Worked example: layer spacing and energy above the bulk of sheets that contain hydrogen

Below you will find 7 sheets that contain hydrogen, together with their layer spacing and energy above the bulk. These numbers were calculated using UPET and PET-OMat-S+D3(BJ).

```
crystal	form	layer spacing (Å)	energy above the bulk (J/m²)
Ga3P3H2	2 layers	10.69	0.3
ScHO2	2 layers	6.45	1.0
ZrP2H2O6	2 layers	5.39	0.4
NaBH4O4	2 layers	5.20	0.7
CaH2O2	3 layers	4.75	0.6
Na2SnH6O6	2 layers	4.57	0.6
H6CNF	3 layers	4.51	0.4
```

For these crystals, the layer spacing and the energy above the bulk do not appear to be related in any clear way. Of the crystals in the table, ScHO2 has the highest energy above the bulk, at 1.0 J/m², and Ga3P3H2 has the lowest, at 0.3 J/m².